Crystals that contain aluminium and their calculated density, estimated Vickers hardness and longitudinal speed of sound

For 10 crystals that contain aluminium, the density, estimated Vickers hardness and longitudinal speed of sound given in the table were obtained from PET-OMat-S calculations performed with UPET.

```
crystal,structure,density (g/cm³),estimated Vickers hardness (GPa),longitudinal speed of sound (km/s)
Al4PN3,P-43m,2.922,12.51,9.5
Al3GaInP5,R3m,3.185,6.58,6.5
AlB2Sb2P,I-4m2,4.681,6.08,5.5
Al4GaAs5,Imm2,3.886,6.01,5.5
AlGa6SbAs6,Cm,4.889,5.51,4.6
AlGa3InAs4P,Cm,4.680,5.42,4.8
Al3SbAs2,P3m1,3.799,5.13,5.2
AlIn2As3,P3m1,4.845,4.37,4.4
AlGa4InSb6,Cm,5.124,3.86,3.9
AlGa2InSb4,Cm,5.044,3.65,3.9
```

Averaged over the 4 crystals that contain phosphorus, the longitudinal speed of sound is 6.6 km/s, compared with 4.6 km/s for the others. A higher longitudinal speed of sound is mostly found in crystals whose estimated Vickers hardness is also higher. For AlGa6SbAs6 and Al3SbAs2 the tendency does not hold. With 5.51 GPa, the estimated Vickers hardness of AlGa6SbAs6 is higher than the 5.13 GPa of Al3SbAs2, yet its longitudinal speed of sound, 4.6 km/s, is lower than 5.2 km/s.